The table below lists the volumes per atom of 7 crystals that contain selenium, calculated with PBEsol in SIESTA. Unlike the other columns, the mean atomic mass is derived from the formula alone and was not calculated.

```
crystal,structure,mean atomic mass (u),volume per atom (Å³)
Li6SeC,P-6m2,17,13.44
NiSe,P4_2/mmc,69,18.00
TiSeS,Cm,53,19.90
AlSe,rock salt,53,20.28
Mg2Zn2SeS3,P1,44,22.15
Ge2SnTeSe2,Imm2,92,25.62
Pb4Te3Se,R-3m,161,32.58
```

As a rule, the crystals whose mean atomic mass is higher are also those whose volume per atom is larger. The tendency is not without exceptions. One departure from the trend concerns NiSe and Mg2Zn2SeS3. With a mean atomic mass of 69 u, NiSe lies above Mg2Zn2SeS3 at 44 u, but its volume per atom, 18.00 Å³, is smaller than that of Mg2Zn2SeS3, 22.15 Å³. The volume per atom ranges from 13.44 Å³ for Li6SeC to 32.58 Å³ for Pb4Te3Se.